Listed in this table are 6 films with (11-20) faces that contain oxygen, together with their net spin moment per atom, band gap and electron affinity. All values were calculated with PBE using VASP.

| crystal | crystal structure | film | net moment per atom (μB) | band gap (eV) | electron affinity (eV) |
|---|---|---|---|---|---|
| KGdSeO(11-20) | R3m | 7.7 Å | 1.75 | 1.929 | 2.45 |
| MnZnTeO(11-20) | P3m1 | 5.9 Å | 1.25 | 0.702 | 4.11 |
| MnZnSO(11-20) | P3m1 | 5.5 Å | 1.25 | 0.658 | 3.94 |
| BaMnO3(11-20) | P6_3/mmc | 5.8 Å | 0.60 | 0.426 | 3.71 |
| La2ScFeO6(11-20) | P-6m2 | 3.8 Å | 0.30 | 0.377 | 3.04 |
| CrAuO2(11-20) | R-3m | 9.1 Å | 0.75 | 0.342 | 4.05 |

Taken as a whole, the table shows a larger band gap for crystals whose net spin moment per atom is larger. Compare CrAuO2(11-20) and BaMnO3(11-20): the net spin moment per atom is larger for CrAuO2(11-20) (0.75 μB against 0.60 μB), whereas the band gap of CrAuO2(11-20) is smaller (0.342 eV against 0.426 eV). This does not follow the tendency. At the upper end of the range in net spin moment per atom stands KGdSeO(11-20), with 1.75 μB. At the lower end stands La2ScFeO6(11-20), with 0.30 μB.